### How crystals that contain oxygen compare in mean nearest-neighbour distance, formation energy and effective electron mass

The table below lists the mean nearest-neighbour distance, formation energy and effective electron mass of 9 crystals that contain oxygen, all calculated with HSE06 in VASP.

| crystal | mean nearest-neighbour distance (Å) | formation energy (eV/atom) | electron mass (mₑ) |
|---|---|---|---|
| La2MgGeO6 (R-3) | 2.01 | −3.009 | 1.4 |
| Sr2HfTiO6 (I4/m) | 2.10 | −3.427 | 0.7 |
| GaInAg2O4 (P2/m) | 2.05 | −1.189 | 0.3 |
| CaAlAsO (P6_3mc) | 2.08 | −1.994 | 0.3 |
| SnSiO3 (R3m) | 1.88 | −1.760 | 0.3 |
| SrTiO3 (I4/mcm) | 2.10 | −3.321 | 0.6 |
| Cs2Pb2O3 (R-3m) | 2.47 | −1.225 | 0.4 |
| Ti3SiO8 (P3m1) | 1.72 | −3.131 | 1.2 |
| SiO2 (P3_221) | 1.61 | −2.972 | 0.5 |

Across the table, mean nearest-neighbour distances run from 1.61 Å for SiO2 to 2.47 Å for Cs2Pb2O3. Knowing the mean nearest-neighbour distance of a crystal here says little about its effective electron mass.